For 7 point defects in crystals that contain aluminium, the table gives the defect formation energy and maximum shift of a host atom. These are calculated values, obtained with SevenNet-0 in SevenNet.

```
crystal    crystal structure                                               defect  defect formation energy (eV)  max. shift of a host atom (Å)
Al5SbAs3P                R3m    Sb-on-As antisite (site 2 of 3), cell of 70 atoms                          0.75                          0.156
Al3Ga2Sb5                R3m    Sb-on-Ga antisite (site 1 of 2), cell of 30 atoms                          0.90                          0.256
AlIn2As3               I-4m2                         In vacancy, cell of 29 atoms                          1.81                          0.384
AlGa2P3                I-4m2           P vacancy (next to 4 Ga), cell of 29 atoms                          2.55                          0.264
Al6GaAs6P                 Cm           Al vacancy (site 6 of 6), cell of 27 atoms                          2.68                          0.278
Al2InP3                 P3m1  P vacancy (next to 3 Al and 1 In), cell of 23 atoms                          3.01                          1.438
AlGaO3                   R32            O vacancy (site 1 of 2), cell of 39 atoms                          5.28                          0.369
```

In this table, the P vacancy in Al2InP3 has the largest maximum shift of a host atom, at 1.438 Å, and the Sb-on-As antisite in Al5SbAs3P the smallest, at 0.156 Å. As a rule, the maximum shift of a host atom is larger where the defect formation energy is higher, with some exceptions. Compare the Al vacancy in Al6GaAs6P and the In vacancy in AlIn2As3. The defect formation energy is higher for the Al vacancy in Al6GaAs6P (2.68 eV against 1.81 eV), but the maximum shift of a host atom of the Al vacancy in Al6GaAs6P is smaller (0.278 Å against 0.384 Å), contrary to the trend.

Defects are taken as neutral, and atoms removed or added are exchanged with the pure elements.